Here are the net spin moment per atom and lattice parameter a for 12 crystals of the CsCl type. All values were calculated with r2SCAN, using the unnamed code.

```
crystal  net moment per atom (μB)  a (Å)
GdCd                          3.9   3.76
GdAg                          3.8   3.65
MnNi                          2.4   2.92
MnPd                          2.3   3.11
MnHg                          2.1   3.33
VPt                           1.3   3.11
CoW                           1.2   3.00
TiCu                          0.5   3.06
CoSn                          0.5   3.14
CoGe                          0.5   2.90
CoSi                          0.5   2.76
AlFe                          0.4   2.85
```

Of all the crystals here, GdCd has the largest net spin moment per atom (3.9 μB), while AlFe has the smallest (0.4 μB). On the whole, the net spin moment per atom tends to be larger where the lattice parameter a is larger. CoSn and MnNi go against this. The lattice parameter a of CoSn is larger (3.14 Å against 2.92 Å), but its net spin moment per atom is smaller than that of MnNi (0.5 μB against 2.4 μB). Taking the 4 crystals that contain cobalt on their own, their net spin moment per atom averages 0.7 μB, against 2.1 μB for the rest. MnNi and CoGe are a useful pair here: almost the same lattice parameter a (2.92 Å versus 2.90 Å), but a clearly different net spin moment per atom (2.4 μB versus 0.5 μB).